For 13 crystals of space group P4/mmm, the Debye temperature, minimum optical phonon frequency and Poisson's ratio were calculated with SevenNet-0 in SevenNet and collected in the table below.

\begin{tabular}{lrrr}
\hline
crystal & elastic Debye temperature (K) & min. optical phonon at Γ (cm⁻¹) & Poisson's ratio \\
\hline
ScAlN2 & 899.7 & -172.64 & 0.26 \\
WTeO6 & 599.6 & -107.96 & 0.23 \\
SrCaSn2O6 & 518.8 & -121.82 & 0.27 \\
HfTiCO & 473.4 & 106.61 & 0.32 \\
KLaHf2O6 & 471.1 & -53.05 & 0.28 \\
Sr2ZrTaO6 & 460.5 & -27.40 & 0.31 \\
Cr5Ni4Pt & 398.6 & 53.75 & 0.37 \\
CdCo2Si & 374.4 & 94.46 & 0.36 \\
TaCo6W & 354.7 & 83.40 & 0.37 \\
CdGeSe2 & 266.8 & -130.49 & 0.27 \\
Nb4WMo5 & 229.2 & 37.10 & 0.44 \\
Mg6ZnSn & 192.4 & 55.60 & 0.41 \\
NaInS & 179.5 & -60.67 & 0.28 \\
\hline
\end{tabular}

At the two ends of the range of minimum optical phonon frequency stood HfTiCO with 106.61 cm⁻¹ and ScAlN2 with -172.64 cm⁻¹. In most pairs of crystals, the one with the higher Poisson's ratio also had the higher minimum optical phonon frequency. An example that did not follow was Nb4WMo5 against HfTiCO. The Poisson's ratio was 0.44 for Nb4WMo5 and 0.32 for HfTiCO, yet the minimum optical phonon frequency of Nb4WMo5 (37.10 cm⁻¹) was lower than that of HfTiCO (106.61 cm⁻¹). Negative values in the phonon table marked imaginary frequencies. A structure with one of these was not stable as given.